Crystals that contain nitrogen: calculated mean nearest-neighbour distance and minimum direct gap

The table lists the mean nearest-neighbour distance and minimum direct gap of 18 crystals that contain nitrogen, calculated with r2SCAN in VASP 6.6.1. The mean atomic mass is not a result of the calculations but follows directly from the chemical formula.

```
crystal	structure	mean nearest-neighbour distance (Å)	minimum direct gap (eV)	mean atomic mass (u)
KCSN	Pbcm	1.74	4.56	24
MgTiN2	R-3m	2.11	1.74	25
Si2GeN4	Imma	1.82	2.46	26
Al5Ga3N8	Pm	1.90	3.79	29
YScAl2N4	P4/mmm	2.14	0.87	30
YSc3AlN5	Imm2	2.19	1.18	32
ZrSiN2O	Cc	1.73	3.81	33
AlGa2N3	Imm2	1.91	2.96	35
Y2Sc5N7	R-3m	2.30	1.15	36
Y2ScBN4	P2/m	2.10	0.73	36
Sc4AlIn3N8	Pm	2.22	1.69	41
BaGe6N8	Imm2	1.89	3.73	46
Y2Ga3N5	Immm	2.18	0.71	46
Ga3InN4	Cm	1.97	1.39	48
Y2GaInN4	Pm	2.09	1.09	52
Y3GaIn2N6	P4mm	2.23	1.01	54
HfNbNO3	P2_1	2.01	2.95	56
La2HfSe2N2	P-6m2	2.53	0.27	92
```

A larger mean nearest-neighbour distance generally goes with a smaller minimum direct gap in this set. Sc4AlIn3N8 and Y2ScBN4 run counter to this trend. The mean nearest-neighbour distance is 2.22 Å for Sc4AlIn3N8 and 2.10 Å for Y2ScBN4, whereas the minimum direct gap is 1.69 eV and 0.73 eV, so that the minimum direct gap of Sc4AlIn3N8 is larger despite its larger mean nearest-neighbour distance. With 2.53 Å, La2HfSe2N2 shows the largest mean nearest-neighbour distance of the crystals listed, whereas ZrSiN2O shows the smallest mean nearest-neighbour distance, 1.73 Å.